## Distance to the site's neighbours and change in volume per atom of point defects in crystals that contain selenium

In the table, 14 point defects in crystals that contain selenium are given with their distance to the site's neighbours and change in volume per atom, which were obtained from PBE+D3(BJ) calculations in the unnamed code.

```
crystal,crystal structure,defect,mean distance to neighbours (Å),change in volume (%)
W2SeS3,C2/m,"Bi-doped, cell of 24 atoms",2.6733,5.13
WMoSe4,C2/m,"Bi-doped, cell of 24 atoms",2.7584,5.13
ZrTiSe2S2,P3m1,"I-doped, cell of 36 atoms",2.9529,2.48
HfTaTeSe3,Pm,25% Y,2.7618,2.25
ZrSnSe2S2,P2/m,"Bi-doped, cell of 24 atoms",3.0329,1.41
WSeS,C2/m,"Sb-doped, cell of 24 atoms",2.7703,1.17
In4TeSeS2,P3m1,"Bi-doped, −1.5% biaxial strain in the (0001) plane, cell of 32 atoms",2.9220,0.76
VSe2,CdI2 type,"Cl-doped, +1.5% biaxial strain in the (0001) plane, cell of 24 atoms",2.4875,0.64
TaWSe2S2,P3m1,"As-doped, cell of 24 atoms",2.5590,-0.57
Mo4TeSe4S3,Pm,"P-doped, cell of 24 atoms",2.4169,-1.55
W2TeSe3,P3m1,25% P,2.4228,-1.83
In2TeSe,P1,"As-doped, cell of 32 atoms",2.7279,-2.50
ZrSeS,C2/m,25% N,2.0578,-2.99
ReWMo2Se8,Imm2,12.5% P,2.4184,-4.67
```

In general, the distance to the site's neighbours is larger where the change in volume per atom is larger. This does not hold for every pair. Bi-doped W2SeS3 has a larger change in volume per atom than Bi-doped In4TeSeS2 (5.13 % against 0.76 %), but a smaller distance to the site's neighbours (2.6733 Å against 2.9220 Å).